Results for crystals that contain indium, longitudinal speed of sound, elastic constant C11 and bulk modulus

This table covers 9 crystals that contain indium. For each, the longitudinal speed of sound, elastic constant C11 and bulk modulus were computed with PBE. GPAW was used.

```
crystal      structure  longitudinal speed of sound (km/s)  C11 (GPa)  bulk modulus (GPa)
In2BP3           I-4m2                                5.45      133.4                78.9
GaInS3             R32                                5.02      126.6                79.1
In2S3             R-3c                                4.61      112.3                70.2
AlIn2SbAs2       I-4m2                                4.10       89.9                49.6
InAs          wurtzite                                3.93       85.2                49.5
LiIn2Ir        Heusler                                3.92      127.5               105.2
Ga2InSb3        P6_3mc                                3.70       74.6                42.3
YInAg             I4mm                                3.63       79.5                61.7
InAg3       Cu3Au type                                3.35       92.5                80.3
```

When the crystals are compared, a higher bulk modulus is usually matched by a higher elastic constant C11. InAg3 is an exception. Its bulk modulus is higher than that of In2BP3 (80.3 GPa against 78.9 GPa). Yet its elastic constant C11, 92.5 GPa, is lower than that of In2BP3, 133.4 GPa. Of all entries, the elastic constant C11 of In2BP3 is highest (133.4 GPa). That of Ga2InSb3 is lowest (74.6 GPa). The bulk modulus is almost equal for GaInS3 (79.1 GPa) and InAg3 (80.3 GPa). The elastic constant C11, however, is 126.6 GPa for GaInS3 and 92.5 GPa for InAg3.